Here we compare 10 crystals that contain carbon. For each one the table gives the density of states near the Fermi level, volume per atom and formation energy. The values come from PBEsol calculations in VASP.

```json
[
  {"crystal": "TiTa2SiC2", "structure": "P-3m1", "DOS within 0.2 eV of the Fermi level (states/eV per atom)": 0.60, "volume per atom (Å³)": 12.474, "formation energy (eV/atom)": -0.6328},
  {"crystal": "Hf3NbC4", "structure": "Pm-3m", "DOS within 0.2 eV of the Fermi level (states/eV per atom)": 0.20, "volume per atom (Å³)": 11.866, "formation energy (eV/atom)": -0.9437},
  {"crystal": "Mo2SiC", "structure": "R-3m", "DOS within 0.2 eV of the Fermi level (states/eV per atom)": 0.73, "volume per atom (Å³)": 12.666, "formation energy (eV/atom)": -0.1556},
  {"crystal": "Ti2SnCN2", "structure": "P3m1", "DOS within 0.2 eV of the Fermi level (states/eV per atom)": 0.24, "volume per atom (Å³)": 10.645, "formation energy (eV/atom)": -0.7315},
  {"crystal": "Hf4CN", "structure": "I-4m2", "DOS within 0.2 eV of the Fermi level (states/eV per atom)": 0.39, "volume per atom (Å³)": 15.658, "formation energy (eV/atom)": -1.0372},
  {"crystal": "GeSn2C2", "structure": "R3m", "DOS within 0.2 eV of the Fermi level (states/eV per atom)": 0.23, "volume per atom (Å³)": 16.975, "formation energy (eV/atom)": 0.5672},
  {"crystal": "TiWC", "structure": "Cmmm", "DOS within 0.2 eV of the Fermi level (states/eV per atom)": 0.51, "volume per atom (Å³)": 12.544, "formation energy (eV/atom)": -0.4230},
  {"crystal": "HfV2CN2", "structure": "I4/mmm", "DOS within 0.2 eV of the Fermi level (states/eV per atom)": 0.71, "volume per atom (Å³)": 9.783, "formation energy (eV/atom)": -1.0284},
  {"crystal": "YbSiCO", "structure": "P3m1", "DOS within 0.2 eV of the Fermi level (states/eV per atom)": 0.79, "volume per atom (Å³)": 14.886, "formation energy (eV/atom)": -0.2522},
  {"crystal": "Ta2Nb2CN3", "structure": "C2/m", "DOS within 0.2 eV of the Fermi level (states/eV per atom)": 0.31, "volume per atom (Å³)": 10.549, "formation energy (eV/atom)": -1.1604}
]
```

YbSiCO has the highest density of states near the Fermi level in the table, at 0.79 states/eV per atom. Hf3NbC4 has the lowest, at 0.20 states/eV per atom. The density of states near the Fermi level neither rises nor falls in any clear way with the formation energy here.

The mean density of states near the Fermi level is 0.71 states/eV per atom for the 3 crystals that contain silicon and 0.37 states/eV per atom for all others. Hf4CN and HfV2CN2 have nearly the same formation energy, -1.0372 eV/atom and -1.0284 eV/atom. Their density of states near the Fermi level differs clearly: 0.39 states/eV per atom against 0.71 states/eV per atom.